### Films that contain bromine: electron affinity, band gap and ionisation energy

For 12 films that contain bromine, the table gives electron affinity, band gap and ionisation energy. The values come from PBE calculations run in SIESTA. The calculations start from structures already relaxed with PBEsol.

| crystal | crystal structure | film | electron affinity (eV) | band gap (eV) | ionisation energy (eV) |
|---|---|---|---|---|---|
| Ti2SnBrN3(110) | P4/mmm | 4.3 Å | 4.6 | 0.38 | 5.0 |
| CsVBr3(11-20) | P6_3/mmc | 7.5 Å | 2.3 | 0.64 | 3.0 |
| Si3Br(111) | – | 9 Å, H-capped, Br at the surface | 4.2 | 0.87 | 5.0 |
| MnSbS2Br(010) | C2/m | 3.8 Å | 4.2 | 1.14 | 5.4 |
| Li3Cu2Br5(001) | – | 14 Å, Cu at the surface | 3.6 | 1.20 | 4.8 |
| Li3Ag2Br5(001) | – | 14 Å, Ag at the surface | 3.5 | 1.42 | 4.9 |
| YTlBr4(010) | Cmmm | 15.7 Å | 3.5 | 2.77 | 6.3 |
| Cs3Rb3IBr2Cl3(010) | Cmm2 | 8.7 Å | 0.5 | 4.22 | 4.7 |
| Cs5Br4Cl(100) | I4/m | 5.6 Å | 0.3 | 4.80 | 5.1 |
| K5Br2Cl3(100) | Immm | 4.5 Å | 0.8 | 4.92 | 5.7 |
| Na2Li3Br5(001) | – | 14 Å, Na at the surface | 0.8 | 5.18 | 6.0 |
| LiBr(001) | – | 14 Å, Li at the surface | 1.2 | 5.31 | 6.5 |

Crystals with a larger band gap mostly have a smaller electron affinity. Compare Li3Cu2Br5(001) with CsVBr3(11-20). Li3Cu2Br5(001) has the larger band gap, 1.20 eV against 0.64 eV, and still its electron affinity of 3.6 eV is larger than the 2.3 eV of CsVBr3(11-20). The tendency also fails for LiBr(001) and Cs3Rb3IBr2Cl3(010). Although LiBr(001) has the larger band gap of the two (5.31 eV versus 4.22 eV), its electron affinity is larger: 1.2 eV against 0.5 eV. The band gap is largest for LiBr(001) and smallest for Ti2SnBrN3(110), at 5.31 eV and 0.38 eV respectively.